### Calculated maximum shift of a host atom, outward shift of the neighbours and density of states near the Fermi level of point defects in crystals that contain molybdenum

Here we compare 20 point defects in crystals that contain molybdenum. For each, the table gives the maximum shift of a host atom, outward shift of the neighbours and density of states near the Fermi level. These were calculated with r2SCAN, using VASP.

| crystal | crystal structure | defect | max. shift of a host atom (Å) | mean outward shift of neighbours (Å) | DOS within 0.4 eV of the Fermi level (states/eV per atom) |
|---|---|---|---|---|---|
| BaMoO3 | cubic perovskite | Ba-on-Mo antisite, cell of 35 atoms | 0.308 | 0.305 | 0.329 |
| TiMoN2 | P3m1 | Mo vacancy (site 2 of 2), cell of 31 atoms | 0.152 | 0.041 | 0.493 |
| HfMoN2 | P-6m2 | Mo-on-Hf antisite, cell of 32 atoms | 0.257 | 0.046 | 0.459 |
| Ta2WMoP4 | Cm | P vacancy (next to 1 Mo, 2 Ta and 3 W), cell of 23 atoms | 0.093 | 0.016 | 0.471 |
| WMoN | I-4m2 | Mo vacancy, cell of 29 atoms | 0.191 | -0.040 | 0.474 |
| MoSiC2 | P-4m2 | Si-on-Mo antisite, cell of 32 atoms | 0.127 | -0.117 | 0.595 |
| TaWMoP3 | P3m1 | W-on-Ta antisite, cell of 24 atoms | 0.030 | -0.028 | 0.398 |
| Nb3MoCN2 | I4mm | N-on-C antisite, cell of 35 atoms | 0.250 | 0.032 | 0.432 |
| MoSi2C3 | P3m1 | C-on-Mo antisite (site 1 of 2), cell of 48 atoms | 0.572 | -0.414 | 0.241 |
| WMo3N4 | P-3m1 | N vacancy (next to 6 Mo), cell of 31 atoms | 0.073 | -0.017 | 0.379 |
| Re3MoO12 | P4/mmm | Mo-on-Re antisite (site 2 of 2), cell of 32 atoms | 0.017 | 0.017 | 0.185 |
| VMo3N4 | P-3m1 | Mo vacancy (site 1 of 2), cell of 31 atoms | 0.191 | 0.039 | 0.419 |
| Nb7MoN8 | Pmm2 | Nb vacancy (site 2 of 5), cell of 31 atoms | 0.075 | 0.045 | 0.277 |
| ZrMo2 | cubic Laves | Mo vacancy, cell of 23 atoms | 0.101 | -0.101 | 0.808 |
| WMoSi2Ge2 | P4mm | Ge-on-Si antisite (next to 5 Ge, 4 Mo and 1 W), cell of 24 atoms | 0.024 | 0.020 | 0.150 |
| AlWMo2 | Heusler | Al-on-Mo antisite, cell of 32 atoms | 0.055 | 0.039 | 0.803 |
| WMo | CsCl type | Mo vacancy, cell of 31 atoms | 0.028 | -0.022 | 0.473 |
| TaWMo2C4 | P3m1 | Ta vacancy, cell of 31 atoms | 0.100 | 0.084 | 0.220 |
| W2MoSi5Ge | Cm | Mo-on-W antisite (next to 3 Ge and 7 Si), cell of 27 atoms | 0.005 | -0.001 | 0.110 |
| NbAl10Mo | R-3 | Mo-on-Nb antisite, cell of 48 atoms | 0.026 | -0.019 | 0.201 |

Compare the density of states near the Fermi level with the outward shift of the neighbours. No clear pattern connects the two in this table. Consider the 4 crystals that contain silicon. Their outward shift of the neighbours averages -0.128 Å. For all other crystals, the average is 0.027 Å. The Ba-on-Mo antisite in BaMoO3 has the largest outward shift of the neighbours here, 0.305 Å. The C-on-Mo antisite in MoSi2C3 has the smallest, -0.414 Å.